## How crystals of space group P6_3/mmc that contain selenium differ in lattice parameter a, effective electron mass and minimum direct gap

For 8 crystals of space group P6_3/mmc that contain selenium, the lattice parameter a, effective electron mass and minimum direct gap shown below come from calculations with PBEsol, run in VASP.

```
crystal	a (Å)	electron mass (mₑ)	minimum direct gap (eV)
RbLiSe2	5.11	0.609	1.1
CsLiSe2	5.40	0.521	1.4
CaSe	4.97	0.519	2.5
KLiSe2	4.88	0.516	0.9
NaNbSe2	3.52	0.493	1.2
LiTaSe2	3.46	0.428	1.5
NaLiSe2	4.46	0.278	0.5
LaAlSe3	4.57	0.250	0.7
```

Where the effective electron mass is larger, the lattice parameter a is mostly larger too. Not every pair fits. With an effective electron mass of 0.493 mₑ, NaNbSe2 is ahead of LaAlSe3 at 0.250 mₑ, but its lattice parameter a of 3.52 Å is smaller than the 4.57 Å of LaAlSe3.